## Work function and mean nearest-neighbour distance for a set of films with (001) faces that contain arsenic

The following table gives calculated values of work function and mean nearest-neighbour distance for 10 films with (001) faces that contain arsenic. All values were obtained with PBEsol in VASP.

| crystal | crystal structure | film | work function (eV) | mean nearest-neighbour distance (Å) |
|---|---|---|---|---|
| AlGa2As3(001) | – | 8 Å, Ga at the surface | 4.876 | 2.61 |
| PdAs2(001) | – | 9 Å, As at the surface | 4.910 | 2.44 |
| Zn3Sn3Sb4As2(001) | – | 14 Å, As at the surface | 4.989 | 2.79 |
| Co2Ni3As10(001) | – | 9 Å, Co at the surface | 4.809 | 2.26 |
| Fe2As(001) | P4/nmm | 5.8 Å | 4.261 | 2.45 |
| Sn9As2(001) | – | 9 Å, As at the surface | 4.312 | 2.85 |
| LuNi4As2(001) | P4_2/mnm | 9.3 Å | 4.446 | 2.39 |
| IrAs2(001) | P2_1/c | 5.7 Å | 4.799 | 2.37 |
| W3Si4As2(001) | – | 12 Å, As at the surface | 4.904 | 2.61 |
| Ga2AsP(001) | C2/m | 13.4 Å | 4.480 | 2.38 |

Within this set, the largest work function belongs to Zn3Sn3Sb4As2(001) (4.989 eV), while the smallest work function is found for Fe2As(001) (4.261 eV). Within this set of crystals, the work function does not appear to depend on the mean nearest-neighbour distance in any systematic way.